### The electronic permittivities of crystals of four elements

The table below holds 10 crystals of four elements. Its columns give the electronic permittivities. The values come from calculations with PBE in VASP. Before these calculations, all structures had been relaxed with PBEsol. The mean atomic mass follows from the formula, not from the calculations.

| crystal | mean atomic mass (u) | electronic relative permittivity |
|---|---|---|
| ZnCdSn2O6 (R3) | 51 | 4.740 |
| Al2InAsP2 (P3m1) | 51 | 9.279 |
| YScInN3 (P3m1) | 48 | 9.202 |
| K3Ta2NbO9 (P4/mmm) | 48 | 5.822 |
| SrZnNF (P4/nmm) | 47 | 5.452 |
| LiCuBrCl (P3m1) | 46 | 3.804 |
| AlGa2InO6 (R3) | 38 | 4.174 |
| SiGe2SnO8 (P1) | 35 | 2.863 |
| ScZnAlO4 (R3m) | 29 | 4.158 |
| KNaPdH4 (I-4m2) | 25 | 3.145 |

A higher mean atomic mass usually means a higher electronic permittivity in this table. The link is a tendency, not an exact one. Compare ZnCdSn2O6 with YScInN3. The mean atomic mass of ZnCdSn2O6 is higher, 51 u against 48 u. But the electronic permittivity of ZnCdSn2O6 is lower, 4.740 against 9.202. The 3 crystals that contain indium have a mean electronic permittivity of 7.552. The others have a mean of 4.283.